### Crystals that contain silicon: density and effective electron mass

This table collects calculated density and effective electron mass for 6 crystals that contain silicon, obtained with MS0 as implemented in VASP. The column of mean atomic mass derives from the chemical formula rather than from the calculations.

```
crystal    structure  density (g/cm³)  mean atomic mass (u)  electron mass (mₑ)
SiCN2         Pmn2_1              3.2                 17.03                0.60
SiO2            P2_1              2.2                 20.03                0.56
Ca2SiGeO6      Fm-3m              4.7                 27.69                0.29
GeSiC2          P3m1              4.7                 31.18                0.39
Ba2SiGeO6      Fm-3m              6.8                 47.14                0.10
Si5GeSn2        Cmm2              3.9                 56.31                0.29
```

Across the table, effective electron mass and mean atomic mass tend to move in opposite directions: where the effective electron mass is larger, the mean atomic mass is mostly lower. One case against the tendency: GeSiC2, with a larger effective electron mass than Ca2SiGeO6 (0.39 mₑ against 0.29 mₑ), has a mean atomic mass of 31.18 u, which is higher than the 27.69 u of Ca2SiGeO6. For effective electron mass, the extremes are SiCN2 with 0.60 mₑ and Ba2SiGeO6 with 0.10 mₑ.